Zirconium vacancies: outward shift of the neighbours, defect formation energy and maximum shift of a host atom

For this table I ran UPET 0.3.1 with PET-OMat-S on 7 zirconium vacancies and took their outward shift of the neighbours, defect formation energy and maximum shift of a host atom from the output.

```
crystal    crystal structure                                                                               defect  mean outward shift of neighbours (Å)  defect formation energy (eV)  max. shift of a host atom (Å)
Zr4H7O                 P-43m                                                         Zr vacancy, cell of 23 atoms                                  0.06                         2.720                            0.1
ZrSi                    Pnma                                                         Zr vacancy, cell of 31 atoms                                 −0.06                         3.693                            0.1
Zr4CN3                P4/mmm  Zr vacancy (site 3 of 3), +2.4% biaxial strain in the (001) plane, cell of 31 atoms                                  0.09                         4.429                            0.1
Zr3Hf2VN6                 C2                                           Zr vacancy (site 1 of 3), cell of 35 atoms                                  0.06                         2.494                            0.1
ZrTiWSi6                  P2                                                         Zr vacancy, cell of 35 atoms                                 −0.11                         3.518                            0.2
Zr4O                     R-3                                          Zr vacancy (14-fold site), cell of 29 atoms                                  0.12                         2.318                            0.2
ZrO2                P4_2/nmc                                                         Zr vacancy, cell of 23 atoms                                  0.17                        16.164                            0.2
```

The Zr vacancy in ZrO2 comes out on top in defect formation energy at 16.164 eV, while the Zr vacancy in Zr4O sits at the bottom with 2.318 eV. Outward shift of the neighbours and defect formation energy don't seem to be connected here in any obvious way.

The defect energies assume neutral defects and atoms exchanged with the pure elements.